Here 10 crystals of space group R-3 appear with their volume per atom and formation energy, each computed with PBE+U using VASP 6.6.1.

```json
[
  {"crystal": "Ti3TlNi4O12", "volume per atom (Å³)": 10.53, "formation energy (eV/atom)": -2.00},
  {"crystal": "BaV4Cu3O12", "volume per atom (Å³)": 10.56, "formation energy (eV/atom)": -2.04},
  {"crystal": "Li3FeF6", "volume per atom (Å³)": 10.91, "formation energy (eV/atom)": -2.99},
  {"crystal": "NaYCo6O8", "volume per atom (Å³)": 11.39, "formation energy (eV/atom)": -1.60},
  {"crystal": "La2CrCoO6", "volume per atom (Å³)": 11.72, "formation energy (eV/atom)": -2.89},
  {"crystal": "V3ZnO7", "volume per atom (Å³)": 11.97, "formation energy (eV/atom)": -2.29},
  {"crystal": "SrNi2As2O8", "volume per atom (Å³)": 12.64, "formation energy (eV/atom)": -1.93},
  {"crystal": "BaV2Ni2O8", "volume per atom (Å³)": 13.19, "formation energy (eV/atom)": -2.29},
  {"crystal": "SrMn2As2O8", "volume per atom (Å³)": 13.36, "formation energy (eV/atom)": -2.17},
  {"crystal": "Tl2NiC2O6", "volume per atom (Å³)": 16.09, "formation energy (eV/atom)": -1.57}
]
```

The formation energy ranges from -2.99 eV/atom for Li3FeF6 to -1.57 eV/atom for Tl2NiC2O6. Across these crystals, the formation energy does not follow the volume per atom in any clear way.

The calculations do not establish that all of these crystals can be made. Some of them are purely theoretical.